### Crystals of space group C222 that contain oxygen: effective electron mass and minimum direct gap

This table holds calculated values for 9 crystals of space group C222 that contain oxygen. It gives their effective electron mass and minimum direct gap. PBE in CP2K was used. Before these calculations, the structures were relaxed with r2SCAN. The mean atomic mass comes from the formula, not from the calculations.

| crystal | electron mass (mₑ) | minimum direct gap (eV) | mean atomic mass (u) |
|---|---|---|---|
| Ge2SnO6 | 0.384 | 2.68 | 40.00 |
| Si3Sn9O16 | 0.462 | 1.26 | 50.31 |
| Si2GeO6 | 0.551 | 4.84 | 24.98 |
| ZrHfGe2O8 | 0.572 | 2.96 | 45.25 |
| HfSi2O6 | 0.584 | 5.39 | 36.74 |
| Si2SnO6 | 0.626 | 3.51 | 30.10 |
| ZrSi2O6 | 0.630 | 5.31 | 27.04 |
| ZrGe2O6 | 0.812 | 4.37 | 36.94 |
| Si2CO6 | 1.272 | 6.90 | 18.24 |

The largest value of the effective electron mass is 1.272 mₑ, for Si2CO6. The smallest is 0.384 mₑ, for Ge2SnO6. The effective electron mass and the minimum direct gap tend to rise together. A larger effective electron mass mostly goes with a larger minimum direct gap.

The tendency does not hold for ZrGe2O6 and HfSi2O6. The effective electron mass of ZrGe2O6 is larger (0.812 mₑ, against 0.584 mₑ for HfSi2O6). Its minimum direct gap is smaller (4.37 eV, against 5.39 eV). The trend likewise fails for Si2SnO6 and Si2GeO6. With 0.626 mₑ, Si2SnO6 has a larger effective electron mass than Si2GeO6 at 0.551 mₑ. But Si2SnO6 has a smaller minimum direct gap: 3.51 eV against 4.84 eV.